# Crystals of space group P3m1, band gaps from calculation

Calculations with HSEsol in VASP give the band gaps of the 10 crystals of space group P3m1 shown in the table. Structures had previously been relaxed with PBE. Unlike the other quantities, the mean atomic mass is taken from the formula rather than calculated.

```
crystal	mean atomic mass (u)	band gap (eV)
Si2Ge3Sn7	92.09	0.15
ZnSnAs2	83.48	0.00
Ga2SbP	73.05	0.00
ZnIn6SnN8	61.57	0.40
In3BN4	51.41	0.96
CsScWMoO8	48.80	5.30
ZnGeN2	41.51	0.30
LuScAl2O6	36.99	4.42
Sc2AlInN4	35.97	2.65
K3CrAgSeO8	34.58	3.78
```

A higher mean atomic mass tends to go with a smaller band gap. The tendency does not hold for CsScWMoO8 and Sc2AlInN4: the mean atomic mass of CsScWMoO8 is higher (48.80 u against 35.97 u), while its band gap is larger (5.30 eV against 2.65 eV). Averaged over the 3 crystals that contain oxygen, the band gap is 4.50 eV, compared with 0.64 eV for the rest.